The table below lists mean nearest-neighbour distance, shear modulus, formation energy and Debye temperature for 6 crystals that contain fluorine, calculated with WC in ABINIT 10.8.3.

```
crystal                    mean nearest-neighbour distance (Å)  shear modulus (GPa)  formation energy (eV/atom)  elastic Debye temperature (K)
KMgF3 (cubic perovskite)                                2.1648                 46.0                      -3.288                         541.08
CaF2 (fluorite)                                         2.3451                 42.2                      -4.000                         504.83
RbMgF3 (cubic perovskite)                               2.2032                 45.0                      -3.258                         459.21
MgAgF3 (cubic perovskite)                               2.1211                 39.8                      -2.429                         400.69
CsMgF3 (cubic perovskite)                               2.2677                 40.4                      -3.201                         390.13
BaF2 (fluorite)                                         2.6655                 26.1                      -3.923                         283.40
```

In general, the shear modulus is higher where the Debye temperature is higher. CaF2 and RbMgF3 do not follow the tendency. The Debye temperature is 504.83 K for CaF2 and 459.21 K for RbMgF3, so higher for CaF2, while the shear modulus of CaF2 (42.2 GPa) is lower than that of RbMgF3 (45.0 GPa). Of all entries, KMgF3 has the highest Debye temperature (541.08 K) and BaF2 the lowest (283.40 K). The Debye temperature drops at each step of the series KMgF3 541.08 K, RbMgF3 459.21 K, CsMgF3 390.13 K, in which one element descends its group.